Crystals that contain aluminium: band gaps

The table holds calculated band gaps. It covers 14 crystals that contain aluminium. The method is mBJ, and the program is VASP. Before these calculations, all structures had been relaxed with PBEsol. The mean atomic mass is not a result of the calculations. It follows from the formula.

| crystal | band gap (eV) | mean atomic mass (u) |
|---|---|---|
| GaAl3As4 (Pm) | 1.93 | 56.29 |
| Al5GaAs6 (Pm) | 2.16 | 54.51 |
| AlSbP2 (Cm) | 0.00 | 52.67 |
| Al3GaAs3P (Pm) | 1.95 | 50.80 |
| Al2Ga2InN5 (R3m) | 1.90 | 37.83 |
| LaAlFe2O6 (R3) | 2.24 | 37.36 |
| Al2GaInN4 (P3m1) | 2.11 | 36.82 |
| Ga3AlN4 (Pm-3m) | 2.52 | 36.52 |
| Al2GaP3 (I-4m2) | 2.42 | 36.10 |
| Al2BAsP2 (I-4m2) | 1.39 | 33.61 |
| AlCuO2 (P6_3/mmc) | 2.19 | 30.63 |
| ScAlFe2O6 (R3) | 2.44 | 27.96 |
| ScAlO3 (R32) | 5.75 | 23.99 |
| AlH3 (Pnnm) | 5.16 | 7.50 |

The mean atomic masses mostly run against the band gaps. A crystal with a larger band gap usually has a lower mean atomic mass. Al5GaAs6 and Al2BAsP2 are one exception to this. The band gap of Al5GaAs6 is larger (2.16 eV against 1.39 eV). Its mean atomic mass is higher (54.51 u against 33.61 u).

These calculations do not show whether each crystal can be made. Some of them exist only on paper.